This screening covers 13 crystals of space group Pm that contain nitrogen. For each crystal, the band gap, effective electron mass and mean nearest-neighbour distance were computed at the PBEsol level using the unnamed plane-wave code.

```
crystal,band gap (eV),electron mass (mₑ),mean nearest-neighbour distance (Å)
Cu2SeC2SN2,1.968,1.692,1.488
TiSi2Ge3N8,2.129,1.401,1.785
AlGaInB5N8,2.546,0.759,1.626
Hf3Ge3N8,1.694,0.412,1.902
Si3Ge3N8,3.234,0.375,1.762
ZrSi2Ge3N8,2.260,0.362,1.794
HfSi2Ge3N8,2.344,0.345,1.793
Ge2SiN4,2.819,0.329,1.786
YAl4Ga4InN10,1.147,0.314,2.091
YSc4InN6,0.464,0.248,2.233
Ga7BN8,2.180,0.213,1.826
GeSn2N4,0.481,0.139,1.940
AlIn3N4,0.365,0.068,2.020
```

The band gap of Si3Ge3N8 is the largest in this set, at 3.234 eV. At the other end, AlIn3N4 has a band gap of 0.365 eV. Band gap and mean nearest-neighbour distance tend to move in opposite directions. Where the band gap is larger, the mean nearest-neighbour distance is usually smaller. An example against the trend is HfSi2Ge3N8. Its band gap of 2.344 eV exceeds the 1.968 eV of Cu2SeC2SN2. Its mean nearest-neighbour distance of 1.793 Å is nonetheless larger than that of Cu2SeC2SN2, which is 1.488 Å. Splitting the table helps here. The 5 crystals that contain silicon average 2.557 eV in band gap, and the rest average 1.356 eV. PBEsol usually underestimates band gaps compared with measurement.